For 8 crystals that contain nitrogen, the table gives minimum direct gaps as calculated with GLLB-SC in GPAW 26.7.0. The crystal structures come from an earlier relaxation with rev-vdW-DF2. Mean atomic masses are taken from the formulas, not from the calculations.

```
crystal   structure  minimum direct gap (eV)  mean atomic mass (u)
BN            P-6m2                      7.5                 12.41
BN         P6_3/mmc                      6.4                 12.41
MoSiN2F4       Amm2                      3.9                 28.51
B8AsN7         Fmm2                      3.8                 16.22
GaN        P6_3/mmc                      3.0                 41.87
GaB3PN3        Pmm2                      2.8                 21.89
B8SbN7         Fmm2                      2.4                 19.14
Ge2IN        Pmn2_1                      1.5                 71.54
```

- A larger minimum direct gap tends to go with a lower mean atomic mass.
- MoSiN2F4 and B8SbN7 run against this: MoSiN2F4 has the larger minimum direct gap (3.9 eV against 2.4 eV), yet its mean atomic mass is higher (28.51 u against 19.14 u).
- BN (P-6m2) has the largest minimum direct gap, 7.5 eV, and Ge2IN the smallest, 1.5 eV.
- For the 5 crystals that contain boron, the mean minimum direct gap is 4.6 eV. For the rest it is 2.8 eV.